Results for molybdenum-doped crystals: substitution energy and density of states near the Fermi level

Listed here are the substitution energy and density of states near the Fermi level of 11 molybdenum-doped crystals. Each value was computed with r2SCAN in VASP.

```
crystal	crystal structure	defect	substitution energy (eV)	DOS within 0.4 eV of the Fermi level (states/eV per atom)
Ta3WN4	P-6m2	Mo-doped, cell of 32 atoms	1.8	0.302
Ti3In3Ir2	P-62m	Mo-doped, cell of 24 atoms	1.9	0.457
ZrHfC	Pmn2_1	Mo-doped, cell of 24 atoms	0.8	0.534
CrIr3	Cu3Au type	Mo-doped, cell of 32 atoms	-0.4	0.704
Zr5C3N2	R-3m	Mo-doped, cell of 30 atoms	3.0	0.243
Au5Sn	R32	Mo-doped, cell of 24 atoms	1.7	0.411
Ir	fcc	Mo-doped, cell of 27 atoms	-1.6	0.798
Zr2InN	P6_3/mmc	Mo-doped, cell of 32 atoms	2.4	0.412
TaNb5N6	Cm	Mo-doped, cell of 36 atoms	1.9	0.153
HfB2	P6/mmm	Mo-doped, cell of 24 atoms	2.4	0.154
TiSb2	I4/mcm	Mo-doped, cell of 24 atoms	1.6	0.476
```

In general, the higher the density of states near the Fermi level, the lower the substitution energy. Not every pair fits. For Mo-doped Ti3In3Ir2 the density of states near the Fermi level is 0.457 states/eV per atom, for Mo-doped Au5Sn it is 0.411 states/eV per atom, so Mo-doped Ti3In3Ir2 has the higher density of states near the Fermi level. Its substitution energy, 1.9 eV, is still higher than that of Mo-doped Au5Sn, 1.7 eV.

Mo-doped Zr5C3N2 and Mo-doped TaNb5N6 break the tendency too. Mo-doped Zr5C3N2 has the higher density of states near the Fermi level, 0.243 states/eV per atom against 0.153 states/eV per atom. Yet its substitution energy is higher: 3.0 eV against 1.9 eV. The table can be split by whether the crystals contain iridium. The 3 that do have a mean density of states near the Fermi level of 0.653 states/eV per atom. The others have a mean of 0.336 states/eV per atom. At 0.798 states/eV per atom, the density of states near the Fermi level of Mo-doped Ir is the highest here. The density of states near the Fermi level of Mo-doped TaNb5N6, 0.153 states/eV per atom, is the lowest. All defects here are neutral. The energies refer to exchange of atoms with the pure elements.